For 7 point defects in crystals that contain titanium, the change in volume per atom, distance to the site's neighbours and density of states near the Fermi level were calculated with the unnamed code at the HISS level. The results are given in the table.

| crystal | crystal structure | defect | change in volume (%) | mean distance to neighbours (Å) | DOS within 0.4 eV of the Fermi level (states/eV per atom) |
|---|---|---|---|---|---|
| Ti2PdPt9 | P4/mmm | Cu-doped, cell of 24 atoms | −0.67 | 2.7039 | 0.456 |
| TiCo2 | cubic Laves | Cu-doped, cell of 24 atoms | 1.34 | 2.3198 | 0.746 |
| Ti2O | CdI2 type | N-doped, cell of 27 atoms | 0.10 | 2.0867 | 0.216 |
| Ti5Si3 | P6_3/mcm | V-doped, cell of 48 atoms | −0.65 | 2.5408 | 0.370 |
| Ti4Co7Ge6 | Im-3m | Ga-doped, cell of 34 atoms | 0.02 | 2.3880 | 0.550 |
| Ti5Sn3 | P6_3/mcm | Zr-doped, cell of 32 atoms | 0.98 | 3.2147 | 0.447 |
| Ti10Si3Ge3 | P-62m | Ga-doped, cell of 32 atoms | 0.56 | 2.7423 | 0.387 |

For the crystals listed, the distance to the site's neighbours does not follow the density of states near the Fermi level in any evident way. The largest distance to the site's neighbours in the table is found for Zr-doped Ti5Sn3 (3.2147 Å), and the smallest for N-doped Ti2O (2.0867 Å).